For 17 crystals of three elements, the volume per atom and density of states near the Fermi level listed here were calculated with PBEsol, using VASP.

| crystal | structure | volume per atom (Å³) | DOS within 0.2 eV of the Fermi level (states/eV per atom) |
|---|---|---|---|
| ErNi2Si2 | I4/mmm | 14.485 | 1.474 |
| TiAl2Cu | Imm2 | 14.639 | 0.851 |
| ScHfSb | P4/nmm | 22.152 | 0.840 |
| Pd4PtGe | P-6m2 | 14.808 | 0.810 |
| Ti3Zn2W | P4/mmm | 15.279 | 0.795 |
| MnPtTe2 | Pmma | 20.616 | 0.701 |
| ZrTiSi2 | Cmmm | 15.832 | 0.540 |
| TaCrSe4 | Cmmm | 21.506 | 0.444 |
| Ga2NiAu | P3m1 | 14.983 | 0.427 |
| Al3GaNi4 | P4/mmm | 11.766 | 0.416 |
| TaW3Mo2 | Cm | 15.861 | 0.415 |
| Cu6AgPt | P-6m2 | 12.511 | 0.299 |
| ZrRu3C | Pm-3m | 13.274 | 0.293 |
| LuPd2Sb | Heusler | 18.360 | 0.283 |
| PdPtSi | Pm | 14.108 | 0.198 |
| Ga2SbP3 | Imm2 | 21.331 | 0.157 |
| Si2Ge5C | P3m1 | 19.211 | 0.092 |

With 1.474 states/eV per atom, ErNi2Si2 has the highest density of states near the Fermi level in the table, and Si2Ge5C has the lowest, at 0.092 states/eV per atom. Judging from this table, the volume per atom says little about the density of states near the Fermi level.